# Band gap, mean nearest-neighbour distance and minimum optical phonon frequency of crystals that contain oxygen

The table lists the band gap, mean nearest-neighbour distance and minimum optical phonon frequency of 7 crystals that contain oxygen. All values were calculated with revPBE in GPAW.

```
crystal	structure	band gap (eV)	mean nearest-neighbour distance (Å)	min. optical phonon at Γ (cm⁻¹)
ZrO2	fluorite	3.34	2.220	210.70
SnO2	fluorite	0.00	2.233	284.66
VO2	fluorite	0.00	2.075	-81.28
ZrO2	P4_2/nmc	4.07	2.074	54.19
HfO2	fluorite	3.81	2.217	231.56
CeO2	fluorite	1.80	2.382	242.41
SnO2	P4_2/nmc	0.80	2.046	52.83
```

In most cases, a larger mean nearest-neighbour distance goes with a higher minimum optical phonon frequency. ZrO2 (fluorite) and HfO2 go against this trend. The mean nearest-neighbour distance of ZrO2 (fluorite) is larger (2.220 Å against 2.217 Å). Yet its minimum optical phonon frequency is lower: 210.70 cm⁻¹ against 231.56 cm⁻¹. SnO2 (fluorite) has the highest minimum optical phonon frequency, 284.66 cm⁻¹. VO2 has the lowest minimum optical phonon frequency, -81.28 cm⁻¹.

Imaginary phonon frequencies appear in the table as negative numbers. Their presence means that this form of the structure is not stable.